The table below lists the effective electron mass, density and minimum direct gap of 8 crystals that contain titanium, as calculated with LDA in SIESTA. The mean atomic mass given in the table is derived from the composition rather than from the calculations.

```
crystal,structure,electron mass (mₑ),mean atomic mass (u),density (g/cm³),minimum direct gap (eV)
Ti4PdPt3Ge4,P-43m,0.52,97.80,9.588,0.857
HfTiO4,Pmn2_1,0.92,48.39,4.443,3.506
Zr3TiO8,Amm2,1.12,37.46,5.911,2.822
TiO2,P6_3/mmc,0.94,26.62,1.865,3.340
TiO2,fluorite,0.61,26.62,4.969,1.829
TiSiO4,F-43m,3.32,23.32,1.914,4.422
TiSiO4,Cmmm,0.80,23.32,4.347,0.961
TiSi3C4,P3m1,0.42,22.52,3.442,1.061
```

Of all the entries, Ti4PdPt3Ge4 shows the highest density (9.588 g/cm³) and TiO2 (P6_3/mmc) the lowest (1.865 g/cm³). As a rule, those crystals whose density is higher also have a mean atomic mass that is higher. An exception is TiSiO4 (Cmmm) compared with TiO2 (P6_3/mmc). Its density is higher: 4.347 g/cm³ versus 1.865 g/cm³. Its mean atomic mass is lower: 23.32 u versus 26.62 u. The difference in density between TiO2 (P6_3/mmc) and TiSiO4 (Cmmm) is explained by the space the atoms occupy. The volume per atom of TiO2 (P6_3/mmc) is 23.7 Å³ against 8.9 Å³, which more than offsets its heavier atoms. Splitting the table into the 3 crystals that contain silicon and the remainder gives mean densities of 3.234 g/cm³ and 5.355 g/cm³, respectively.